**Computed band gaps for crystals that contain tellurium**

We calculated the band gaps of 9 crystals that contain tellurium with MS2, using VASP, and the results are given below. All structures had first been relaxed with PBE. The mean atomic mass needed no calculation beyond the formula.

| crystal | structure | mean atomic mass (u) | band gap (eV) |
|---|---|---|---|
| SnTe | rock salt | 123 | 0.000 |
| GeTe | Pnma | 100 | 0.526 |
| Sn5Te2SeS2 | I4mm | 99 | 0.199 |
| Zn4SnTe4Se | P4mm | 97 | 0.000 |
| KFeTe2 | C2/c | 88 | 0.443 |
| FeTeSe | Pmn2_1 | 87 | 0.746 |
| GeSnTe2O2 | Cmmm | 80 | 0.000 |
| Y2TeO2 | I4/mmm | 67 | 1.193 |
| MoTe2O9 | P4/mmm | 41 | 0.000 |

The mean band gap was 0.050 eV for the 4 crystals that contain tin, against 0.582 eV for the rest. We saw no clear link between the mean atomic mass and the band gap of these crystals.